We look at 6 films that contain oxygen. Their ionisation energy, electron affinity and minimum direct gap were calculated with vdW-DF. The code was SIESTA. Geometry: relaxed with r2SCAN before the calculations shown here.

```
crystal	crystal structure	film	ionisation energy (eV)	electron affinity (eV)	minimum direct gap (eV)
Cu2O(311)	Pn-3m	3.8 Å	4.98	4.285	0.698
GeSnO4(010)	Cmmm	10.0 Å	7.20	6.211	1.001
Ta2O5(010)	Cmmm	13.0 Å	5.57	4.614	2.003
ScInO3(11-20)	R3c	10.8 Å	6.58	4.457	2.121
GeO2(001)	P4_12_12	9.0 Å	8.02	5.698	2.338
YAsO4(001)	I4_1/a	5.6 Å	7.24	3.338	3.929
```

Ionisation energy and minimum direct gap tend to go together. Where the ionisation energy is higher, the minimum direct gap is usually larger too. The tendency does not hold for GeSnO4(010) and Ta2O5(010). The ionisation energy is 7.20 eV for GeSnO4(010) and 5.57 eV for Ta2O5(010). The minimum direct gap is 1.001 eV for GeSnO4(010) and 2.003 eV for Ta2O5(010), so smaller for GeSnO4(010). GeSnO4(010) and YAsO4(001) have nearly the same ionisation energy: 7.20 eV and 7.24 eV. Their minimum direct gap differs clearly: 1.001 eV against 3.929 eV. The largest minimum direct gap in the table belongs to YAsO4(001). The smallest belongs to Cu2O(311).